**Maximum zone-centre phonon frequency without LO shift, minimum optical phonon frequency and lattice parameter a of crystals of space group R3m that contain carbon**

Each row gives one of 8 crystals of space group R3m that contain carbon, with the maximum zone-centre phonon frequency without LO shift, minimum optical phonon frequency and lattice parameter a calculated with PET-OMAD-S+D3(BJ) in UPET.

| crystal | max. phonon at Γ, no LO shift (cm⁻¹) | min. optical phonon at Γ (cm⁻¹) | a (Å) |
|---|---|---|---|
| ZrSi3C4 | 859.62 | -80.5 | 3.158 |
| ZrSi4C5 | 893.44 | -75.0 | 3.141 |
| HfSi3C4 | 914.51 | 58.1 | 3.158 |
| Si7SnC8 | 918.80 | 72.9 | 3.120 |
| Si4SnC5 | 917.49 | 97.4 | 3.152 |
| TiSi3C4 | 874.77 | 104.3 | 3.102 |
| HfSiC2 | 789.04 | 126.4 | 3.266 |
| ZrSiC2 | 775.72 | 138.3 | 3.276 |

A higher maximum zone-centre phonon frequency without LO shift mostly goes with a smaller lattice parameter a. Si4SnC5 has a higher maximum zone-centre phonon frequency without LO shift than TiSi3C4 (917.49 cm⁻¹ against 874.77 cm⁻¹). Its lattice parameter a, at 3.152 Å, is nevertheless larger than the 3.102 Å of TiSi3C4. The lattice parameter a ranges from 3.102 Å for TiSi3C4 to 3.276 Å for ZrSiC2. Negative entries in the phonon table stand for imaginary frequencies. An imaginary frequency indicates that the structure, as given, is not stable.